## Calculated distance to the site's neighbours and change in volume per atom of point defects in crystals that contain antimony

The following table summarises distance to the site's neighbours and change in volume per atom for 15 point defects in crystals that contain antimony. The values were computed in VASP at the rev-vdW-DF2 level.

| crystal | crystal structure | defect | mean distance to neighbours (Å) | change in volume (%) |
|---|---|---|---|---|
| Sb4Te5Se | R3m | 20% As | 2.79 | -5.97 |
| SnSb2Te2Se2 | R3m | As-doped, cell of 28 atoms | 2.80 | -2.32 |
| BiSb3Se6 | R3m | Mg-doped, cell of 30 atoms | 2.80 | -1.58 |
| ScGe2SbTe5 | P3m1 | Ti-doped, cell of 36 atoms | 2.87 | -0.93 |
| SnSb2Te4 | R-3m | Bi-doped, cell of 28 atoms | 3.15 | -0.85 |
| GeBiSbSe4 | R3m | Pb-doped, cell of 28 atoms | 3.01 | -0.82 |
| Sb2Te3 | R-3m | Se-doped, cell of 35 atoms | 2.84 | -0.79 |
| GaGe2SbTe5 | P3m1 | 5% As | 2.52 | -0.78 |
| BiSbTe3 | R3m | 25% Pb | 3.21 | -0.76 |
| Ge2Sb4Te5Se3 | Pm | Sn-doped, cell of 28 atoms | 3.03 | -0.69 |
| Ge2Sb2Te5 | P-3m1 | Cl-doped, cell of 36 atoms | 3.04 | -0.46 |
| GeSb4Te7 | P-3m1 | Br-doped, cell of 36 atoms | 3.19 | 0.19 |
| Sb2Te2Se | P-1 | Cl-doped, cell of 30 atoms | 3.13 | 0.66 |
| Ge2SbAsTe5 | P3m1 | 20% I | 3.33 | 5.14 |
| GeSb2Se4 | R3m | 25% I | 3.42 | 5.64 |

Values of the change in volume per atom range from -5.97 % for Sb4Te5Se with 20% As to 5.64 % for GeSb2Se4 with 25% I. The change in volume per atom and the distance to the site's neighbours tend to rise together, with a larger change in volume per atom usually accompanied by a larger distance to the site's neighbours. The tendency does not hold for GaGe2SbTe5 with 5% As compared with Ti-doped ScGe2SbTe5. With change in volume per atom values of -0.78 % and -0.93 %, their distances to the site's neighbours are 2.52 Å and 2.87 Å, so the distance to the site's neighbours of GaGe2SbTe5 with 5% As is smaller. A mean change in volume per atom of 0.91 % is obtained for the 8 crystals that contain germanium, compared with -1.66 % for the rest.